**Crystals of two elements: effective electron mass and volume per atom**

The table lists the effective electron mass and volume per atom of 8 crystals of two elements, calculated with optB88-vdW in CP2K.

<table>
<tr><th>crystal</th><th>electron mass (mₑ)</th><th>volume per atom (Å³)</th></tr>
<tr><td>Al2O3 (R-3c)</td><td>0.38</td><td>8.7</td></tr>
<tr><td>TiO2 (P4_2/nmc)</td><td>0.75</td><td>10.0</td></tr>
<tr><td>SnO2 (Pbcn)</td><td>0.14</td><td>12.4</td></tr>
<tr><td>SnO2 (I4_1/amd)</td><td>0.18</td><td>14.4</td></tr>
<tr><td>SrF2 (fluorite)</td><td>0.51</td><td>16.5</td></tr>
<tr><td>SnCl4 (P2/c)</td><td>0.67</td><td>27.0</td></tr>
<tr><td>InSe (C2/m)</td><td>0.21</td><td>28.0</td></tr>
<tr><td>BaSe (rock salt)</td><td>0.39</td><td>37.3</td></tr>
</table>

- Of the crystals listed, BaSe has the largest volume per atom (37.3 Å³) and Al2O3 the smallest (8.7 Å³).
- In this table the volume per atom and the effective electron mass show no clear relation.
- Averaged over the 4 crystals that contain oxygen, the volume per atom is 11.4 Å³. Over the other crystals it is 27.2 Å³.